## Debye temperature, volume per atom, elastic constant C12 and formation energy of crystals that contain tin

This brief collects calculated values of Debye temperature, volume per atom, elastic constant C12 and formation energy for 12 crystals that contain tin. All calculations were done with MACE-MPA-0 in MACE.

```
crystal              elastic Debye temperature (K)  volume per atom (Å³)  C12 (GPa)  formation energy (eV/atom)
GaCuSiSnO6 (R3)                              506.8                 10.64      171.6                     -1.8089
LiTiSnSbO6 (R3)                              384.3                 12.27       82.7                     -2.1028
Hf2SiSnO8 (I-4m2)                            395.8                 12.28      108.7                     -2.9111
BaSrHfSnO6 (P4/mmm)                          483.1                 14.38       78.1                     -2.9323
Ni3CuSn2 (P-6m2)                             233.0                 14.38      160.2                     -0.0746
MgNi2Sn (Heusler)                            345.9                 14.65      101.6                     -0.2781
EuSnN2 (P3m1)                                125.2                 17.94       67.1                     -0.2773
NiPdSn4 (P4/mmm)                             196.2                 22.47       74.8                     -0.2717
AuPdSnBi (P3m1)                              150.5                 23.48       73.2                     -0.2796
MnSnSe3 (R3)                                 196.4                 24.85       25.4                     -0.3933
ZnSnAs2 (I-42d)                              243.2                 26.21       48.5                     -0.1988
Sn4Se3S (Pm-3m)                              208.3                 27.10       18.9                     -0.4243
```

Of all entries, Sn4Se3S shows the lowest elastic constant C12, 18.9 GPa, while GaCuSiSnO6 shows the highest, 171.6 GPa. As a rule, the elastic constant C12 is lower where the volume per atom is larger, though the trend is not strict. For Ni3CuSn2 and LiTiSnSbO6, the relation is reversed. The volume per atom of Ni3CuSn2 is larger (14.38 Å³ against 12.27 Å³), but its elastic constant C12 is higher (160.2 GPa against 82.7 GPa).